Calculated density of states near the Fermi level and Fermi velocity for crystals of two elements

I ran 10 crystals of two elements through SIESTA 5.4.2 at the vdW-DF-C09 level. The table gives their density of states near the Fermi level and Fermi velocity. Before these runs, the structures were relaxed with a different method, r2SCAN.

| crystal | DOS within 0.2 eV of the Fermi level (states/eV per atom) | mean Fermi velocity (×10⁵ m/s) |
|---|---|---|
| CuAg (C2/m) | 0.29 | 10.158 |
| IrSi2 (fluorite) | 0.34 | 8.171 |
| InBi (NiAs type) | 0.58 | 7.988 |
| WN (WC type) | 0.50 | 7.244 |
| NbPd3 (I4/mmm) | 0.49 | 4.520 |
| NiIr2 (CdI2 type) | 1.35 | 3.833 |
| NiRu2 (CdI2 type) | 1.42 | 3.643 |
| Ti2Cu (I4/mmm) | 0.59 | 3.250 |
| Co2Ni (CdI2 type) | 0.98 | 3.249 |
| Fe2Ni (CdI2 type) | 1.02 | 2.884 |

Density of states near the Fermi level and Fermi velocity tend to go opposite ways. Where the density of states near the Fermi level is higher, the Fermi velocity is usually lower. The trend breaks for InBi and NbPd3. Their densities of states near the Fermi level are 0.58 states/eV per atom and 0.49 states/eV per atom, their Fermi velocities 7.988 ×10⁵ m/s and 4.520 ×10⁵ m/s. So InBi has the higher density of states near the Fermi level but a higher Fermi velocity. A similar density of states near the Fermi level doesn't mean a similar Fermi velocity. InBi has 0.58 states/eV per atom and Ti2Cu has 0.59 states/eV per atom, yet their Fermi velocities are 7.988 ×10⁵ m/s and 3.250 ×10⁵ m/s.